# Calculated densities of states near the Fermi level for crystals of space group P3m1

For 7 crystals of space group P3m1, the densities of states near the Fermi level given below were calculated with SCAN using VASP 6.6.1. The structures used here had first been relaxed with r2SCAN. The mean atomic mass was obtained from the chemical formula rather than from the calculations.

```
crystal    mean atomic mass (u)  DOS within 0.2 eV of the Fermi level (states/eV per atom)
Si3GeC2                    30.2                                                       0.16
Ti2TaSiC4                  44.1                                                       0.33
TiNbWC3                    60.1                                                       0.36
ZrNbWC3                    67.3                                                       0.34
HfNbWC3                    81.9                                                       0.34
Ag2AuSb                   133.6                                                       0.32
InCuAu2Sb                 138.8                                                       0.33
```

The density of states near the Fermi level does not follow the mean atomic mass in any clear way here. Of the crystals listed, 3 contain niobium. Their mean density of states near the Fermi level is 0.35 states/eV per atom, compared with 0.29 states/eV per atom for the others.